**Crystals that contain nickel: volume per atom and maximum atomic spin moment**

For 9 crystals that contain nickel, the table gives the volume per atom and maximum atomic spin moment. These are calculated values, obtained with PBE in VASP. The mean atomic mass is not a result of the calculations. It follows directly from the formula of each crystal.

| crystal | structure | volume per atom (Å³) | mean atomic mass (u) | max. spin moment of an atom (μB) |
|---|---|---|---|---|
| FeNiO2 | P3m1 | 9.6 | 37 | 3.6 |
| MnFe2Ni2 | I4mm | 10.8 | 57 | 2.3 |
| Fe2Co3Ni5 | P4/mmm | 11.3 | 58 | 2.8 |
| AlNi3Cu | P2_13 | 11.6 | 53 | 0.0 |
| InCo12Ni10Si6 | F-43m | 11.9 | 54 | 1.3 |
| Ni2Mo3Si | Fd-3m | 13.2 | 72 | 0.0 |
| Zr2Ni3Si2Ge2 | Cmce | 14.4 | 62 | 0.0 |
| LiNiP3O9 | R3 | 14.7 | 22 | 1.6 |
| Ba3Ni4Ge16 | I4/mmm | 20.3 | 79 | 0.0 |

As a rule of thumb, a larger maximum atomic spin moment goes with a smaller volume per atom in this table, with some exceptions. One exception: LiNiP3O9 has a larger maximum atomic spin moment than AlNi3Cu (1.6 μB against 0.0 μB), while its volume per atom is larger (14.7 Å³ against 11.6 Å³). The volume per atom ranges from 9.6 Å³ for FeNiO2 up to 20.3 Å³ for Ba3Ni4Ge16.

It should be remembered that not all of these crystals are known to be makeable. Calculations of this kind cannot settle that, and some exist only on paper.